# Point defects in crystals that contain cadmium: outward shift of the neighbours, defect formation energy and maximum shift of a host atom

What follows is a table of 10 point defects in crystals that contain cadmium together with their outward shift of the neighbours, defect formation energy and maximum shift of a host atom. The values are not measured but calculated, using PET-OMat-S as implemented in UPET 0.3.1.

```
crystal,crystal structure,defect,mean outward shift of neighbours (Å),defect formation energy (eV),max. shift of a host atom (Å)
Cd3TeSeS,Imm2,"S-on-Se antisite, cell of 30 atoms",-0.089,0.01,0.104
CdBr2,–,"Cd vacancy, sheet, cell of 35 atoms",0.108,1.32,0.114
Cd2HgS3,I-4m2,"Hg vacancy, +1% biaxial strain in the (001) plane, cell of 29 atoms",-0.096,2.71,0.129
Cd2TeSe,R3m,"Se-on-Te antisite, cell of 28 atoms",-0.132,-0.36,0.133
Zn2CdS3,P3m1,"Cd vacancy, cell of 23 atoms",-0.118,3.59,0.145
ZnCdO2,R3m,"Zn vacancy, cell of 27 atoms",0.437,5.19,0.474
Zn5CdSeS5,P3m1,"S vacancy (site 5 of 5), cell of 35 atoms",-0.269,1.93,0.502
Al2CdTe4,I-4,"Al vacancy (site 2 of 2), cell of 34 atoms",-0.321,3.24,0.747
CdTe,wurtzite,"Te vacancy, cell of 35 atoms",-0.313,1.73,0.817
Zn2Cd3TeSe4,Imm2,"Se vacancy (next to 3 Cd and 1 Zn), cell of 29 atoms",-0.295,2.52,0.828
```

The outward shifts of the neighbours range from -0.321 Å for the Al vacancy in Al2CdTe4 up to 0.437 Å for the Zn vacancy in ZnCdO2. The outward shift of the neighbours and the maximum shift of a host atom tend to run in opposite directions: where the outward shift of the neighbours is larger, the maximum shift of a host atom is mostly smaller. A departure from this tendency is seen for the Zn vacancy in ZnCdO2 and the Hg vacancy in Cd2HgS3. Of the two, the Zn vacancy in ZnCdO2 has the larger outward shift of the neighbours, 0.437 Å compared with -0.096 Å, whereas its maximum shift of a host atom, 0.474 Å, is larger than the 0.129 Å of the Hg vacancy in Cd2HgS3.